## Computed band gap and layer spacing of sheets that contain selenium

The following table reports calculated values of the band gap and layer spacing for 6 sheets that contain selenium, obtained at the LDA level in GPAW.

| crystal | form | band gap (eV) | layer spacing (Å) |
|---|---|---|---|
| GaInSe2 | parallel, Se over a hollow | 1.040 | 8.0206 |
| TaSe2 | 3 layers | 0.000 | 6.3176 |
| InSe | 2 layers | 1.073 | 8.2325 |
| MoSeS | 4 layers | 0.000 | 6.2016 |
| GeSeS | parallel, S over Se | 0.000 | 6.5380 |
| WTeSe | 2 layers | 0.760 | 6.4249 |

On the whole, the layer spacing and the band gap rise together: where the layer spacing is larger, the band gap is usually larger too. A counterexample is provided by GeSeS, whose layer spacing is larger than that of WTeSe (6.5380 Å against 6.4249 Å) while its band gap is smaller (0.000 eV against 0.760 eV).